# Calculated mean nearest-neighbour distance and formation energy for crystals of three elements

Calculations with MACE-MPA-0 in MACE 0.3.16 gave the mean nearest-neighbour distance and formation energy for 11 crystals of three elements, which are tabulated below.

```
crystal,structure,mean nearest-neighbour distance (Å),formation energy (eV/atom)
CsCN,Amm2,1.87,-0.35
Hf3SnO8,P-1,2.06,-3.22
LaAuO2,R-3m,2.13,-2.35
HfNb3O8,R-3m,2.17,-2.74
AlMo4S8,F-43m,2.33,-0.85
Bi2SO2,I4/mmm,2.50,-1.10
Mn3Fe3Ge2,P-6m2,2.50,-0.09
GaCoRe2,Heusler,2.61,0.30
LaGa6Pd,P4/mmm,2.66,-0.55
Cu2AuSb,F-43m,2.81,0.17
InAlSb2,R-3m,2.92,0.01
```

The extremes of the mean nearest-neighbour distance were 2.92 Å for InAlSb2 and 1.87 Å for CsCN. Across the table, the mean nearest-neighbour distance and the formation energy mostly increased together. The comparison of HfNb3O8 with CsCN ran counter to this: a mean nearest-neighbour distance of 2.17 Å against 1.87 Å came with a formation energy of -2.74 eV/atom against -0.35 eV/atom, so the formation energy of HfNb3O8 was lower.